**Results for crystals that contain antimony: band gap and effective hole mass**

I ran HISS calculations in the unnamed plane-wave code for 6 crystals that contain antimony, and the table gives the resulting band gap and effective hole mass.

```
crystal,structure,band gap (eV),hole mass (mₑ)
LiScRhSb,F-43m,1.2,0.264
LiYRhSb,F-43m,1.0,0.213
LiLuRhSb,F-43m,1.0,0.197
AlIn6Sb7,R3,1.0,0.110
In6BSb7,R3,0.9,0.105
GaIn6Sb7,R3,0.8,0.087
```

- GaIn6Sb7 shows the smallest band gap (0.8 eV), and LiScRhSb the largest (1.2 eV).
- There is a general tendency for the band gap to be larger in crystals whose effective hole mass is larger, with some departures.
- Averaged over the 3 crystals that contain indium, the band gap is 0.9 eV. For the rest of the table the mean is 1.1 eV.

It should be kept in mind that such calculations do not show whether every one of these crystals can be made. Some are known only as hypothetical structures.